The work function and density of states near the Fermi level of films that contain tantalum

Using GPAW 26.7.0 and PBE, we calculated the work function and density of states near the Fermi level for 16 films that contain tantalum, and the table shows the results. For the geometry, an earlier relaxation with PBEsol was used.

```
crystal          crystal structure                     film  work function (eV)  DOS within 0.2 eV of the Fermi level (states/eV per atom)
TaW(100)                      Cmmm                    8.0 Å                3.96                                                        1.0
Ta2Si(100)                  I4/mcm                    9.2 Å                3.78                                                        0.9
TaNbC2(11-20)                P-6m2                    3.7 Å                3.93                                                        0.3
HfTaSi2(11-20)                R-3m                    7.3 Å                4.44                                                        0.5
Ta3Al2Si(110)                    –  12 Å, Si at the surface                3.75                                                        0.6
ScTaAlGa(110)                 Pmm2                    4.7 Å                3.99                                                        1.0
TaWSi4(010)                   Cmmm                   15.9 Å                4.22                                                        0.3
TaNb2(001)                       –  10 Å, Ta at the surface                3.72                                                        0.9
TaMo4(0001)                   R-3m                   18.2 Å                3.95                                                        0.7
TaSiGe(0001)                P3_212                    6.6 Å                4.23                                                        0.7
TiTaC(11-20)                     –   9 Å, Ta at the surface                3.41                                                        0.8
Sc2TaPd2Sb(110)                  –   9 Å, Ta at the surface                3.81                                                        0.8
TaWC(11-20)                   P3m1                    7.7 Å                3.93                                                        0.7
Zr3Ta(10-10)                     –  11 Å, Ta at the surface                4.05                                                        1.5
HfTaC2(110)                 P4/mmm                    9.0 Å                3.44                                                        0.2
TaN(11-20)                 WC type                    5.9 Å                4.37                                                        0.6
```

No crystal in the table exceeds the work function of HfTaSi2(11-20), at 4.44 eV, and none falls below that of TiTaC(11-20), at 3.41 eV. Knowing the work function of a crystal here tells you little about its density of states near the Fermi level. Take TaW(100) and TaNbC2(11-20). Their work functions are almost equal, at 3.96 eV and 3.93 eV, while their densities of states near the Fermi level, at 1.0 states/eV per atom and 0.3 states/eV per atom, are clearly different. The 4 crystals that contain carbon have a mean work function of 3.68 eV, compared with 4.02 eV for the rest.